## Table of outward shift of the neighbours, maximum shift of a host atom and gap between filled and empty levels for tellurium vacancies

This entry collects 7 tellurium vacancies. For each one I list the outward shift of the neighbours, maximum shift of a host atom and gap between filled and empty levels, calculated in VASP at the rev-vdW-DF2 level.

| crystal | crystal structure | defect | mean outward shift of neighbours (Å) | max. shift of a host atom (Å) | gap between filled and empty levels (eV) |
|---|---|---|---|---|---|
| WTe2 | P6_3/mmc | Te vacancy, −1.5% biaxial strain in the (0001) plane, cell of 23 atoms | -0.2 | 0.24 | 0.25 |
| ScGe2SbTe5 | P3m1 | Te vacancy (next to 3 Sb), cell of 35 atoms | -0.2 | 0.18 | 0.00 |
| BiSb5Te9 | P3m1 | Te vacancy (site 1 of 9), cell of 44 atoms | -0.1 | 0.14 | 0.14 |
| GeSb2Te2Se2 | R3m | Te vacancy (next to 3 Ge and 3 Sb), cell of 27 atoms | -0.1 | 0.19 | 0.24 |
| Mo2Te2SeS | P3m1 | Te vacancy (site 4 of 4), cell of 35 atoms | -0.1 | 0.08 | 0.00 |
| Mo4Te5SeS2 | Pm | Te vacancy (site 4 of 5), cell of 23 atoms | 0.0 | 0.13 | 0.00 |
| Y2Ge2Te5 | P-3m1 | Te vacancy (next to 3 Y), cell of 35 atoms | 0.0 | 0.10 | 0.00 |

Where the gap between filled and empty levels is larger, the maximum shift of a host atom is usually larger too. The rule is not strict. Compare the Te vacancy in BiSb5Te9 and the Te vacancy in ScGe2SbTe5. The gap between filled and empty levels of the Te vacancy in BiSb5Te9 is larger (0.14 eV against 0.00 eV), and still its maximum shift of a host atom is smaller (0.14 Å against 0.18 Å). The Te vacancy in WTe2 has the largest maximum shift of a host atom in the table (0.24 Å), and the Te vacancy in Mo2Te2SeS has the smallest maximum shift of a host atom (0.08 Å).